## Computed densities of states near the Fermi level for crystals of two elements

For 17 crystals of two elements, the densities of states near the Fermi level given here were obtained from PBE calculations carried out with CP2K. The calculations start from structures that had already been relaxed with PBEsol. The mean atomic mass listed in the table is not a result of the calculations but follows directly from the chemical formula.

| crystal | structure | mean atomic mass (u) | DOS within 0.2 eV of the Fermi level (states/eV per atom) |
|---|---|---|---|
| TiAl3 | I4/mmm | 32 | 0.4 |
| CrAl2 | P6/mmm | 35 | 0.7 |
| CoSi | CsCl type | 44 | 0.7 |
| Nb3Al5 | Pmmm | 52 | 0.5 |
| LaMg2 | cubic Laves | 63 | 0.8 |
| Co3Ge2 | P-6m2 | 64 | 0.8 |
| RuSi | CsCl type | 65 | 0.1 |
| ZrTi | Pmmn | 70 | 1.1 |
| ZrCu | Cm | 77 | 1.0 |
| Cu5Ir | R-3m | 85 | 0.7 |
| In2S | Pn-3m | 87 | 0.9 |
| NiTe | NiAs type | 93 | 0.6 |
| WMo7 | Im-3m | 107 | 0.5 |
| W2C | P-31m | 127 | 0.6 |
| Nb2W5 | C2/m | 158 | 0.4 |
| InBi | P4/nmm | 162 | 0.3 |
| CuPt7 | Fm-3m | 179 | 1.2 |

Of all the crystals in the table, CuPt7 shows the highest density of states near the Fermi level (1.2 states/eV per atom) and RuSi the lowest (0.1 states/eV per atom). Across these entries, the mean atomic mass does not follow the density of states near the Fermi level in any recognizable way. Taken separately, the 3 crystals that contain copper average 1.0 states/eV per atom in density of states near the Fermi level, and the rest average 0.6 states/eV per atom.